### Calculated maximum zone-centre phonon frequency without LO shift, transverse speed of sound and elastic constant C12 of crystals of space group P6_3/mmc

The table lists maximum zone-centre phonon frequency without LO shift, transverse speed of sound and elastic constant C12 for 13 crystals of space group P6_3/mmc. All values were calculated with SevenNet-l3i5 in SevenNet 0.13.0.

| crystal | max. phonon at Γ, no LO shift (cm⁻¹) | transverse speed of sound (km/s) | C12 (GPa) |
|---|---|---|---|
| YGaPt2 | 162.27 | 1.559 | 127.1 |
| NaCuAs | 231.26 | 2.014 | 61.5 |
| TiCuSb | 199.59 | 2.018 | 151.4 |
| GaInCu2O5 | 550.21 | 2.205 | 130.9 |
| Hf2SN2 | 633.72 | 2.543 | 158.7 |
| AlInS3 | 423.08 | 2.737 | 80.2 |
| Ta2Al3C4 | 858.22 | 2.824 | 238.9 |
| Ta2Al3Ni | 610.90 | 2.860 | 98.1 |
| Al5Ni2 | 430.62 | 2.970 | 80.1 |
| Zn4AlInO7 | 628.19 | 3.000 | 118.7 |
| Ta3Al3C5 | 864.04 | 3.002 | 196.2 |
| Mg4Ga2O7 | 645.47 | 3.524 | 128.7 |
| Ti3InN2 | 568.05 | 3.649 | 113.4 |

- Maximum zone-centre phonon frequency without LO shift ranges from 162.27 cm⁻¹ for YGaPt2 up to 864.04 cm⁻¹ for Ta3Al3C5.
- Crystals with a higher transverse speed of sound mostly have a higher maximum zone-centre phonon frequency without LO shift as well.
- Ti3InN2 and Ta2Al3C4 go against this: Ti3InN2 has the higher transverse speed of sound of the two (3.649 km/s against 2.824 km/s), yet its maximum zone-centre phonon frequency without LO shift is lower, 568.05 cm⁻¹ against 858.22 cm⁻¹.
- Al5Ni2 and Ta3Al3C5 have nearly the same transverse speed of sound, 2.970 km/s and 3.002 km/s, but clearly different maximum zone-centre phonon frequencies without LO shift, 430.62 cm⁻¹ and 864.04 cm⁻¹.